The table below lists the density and volume per atom of 14 crystals of space group P3m1, as calculated with MACE-MPA-0+D3(BJ) in MACE.

| crystal | density (g/cm³) | volume per atom (Å³) |
|---|---|---|
| GaIn3TeSe3 | 5.397 | 29.950 |
| HfTi2SnO8 | 2.633 | 27.374 |
| ZnCdSe2 | 5.413 | 25.750 |
| Cd3HgS4 | 5.417 | 25.523 |
| ZrHf3Se5S3 | 6.700 | 23.087 |
| Ga2AsP | 4.710 | 21.624 |
| HfPtSe2S2 | 7.691 | 21.433 |
| Mo4Se5S3 | 6.268 | 19.315 |
| TiSi3O8 | 1.912 | 18.825 |
| Si3GeO8 | 2.176 | 18.112 |
| Ga2AsN | 5.676 | 16.703 |
| SrCeO3 | 5.979 | 15.316 |
| ScGaIn2N4 | 5.840 | 14.229 |
| MgSnN2 | 5.021 | 14.141 |

For this set, the volume per atom and the density appear to be unrelated. The relation used throughout is that density is the mean atomic mass over the volume per atom. When the mass is given in u and the volume in Å³, a factor of 1.6605 yields g/cm³.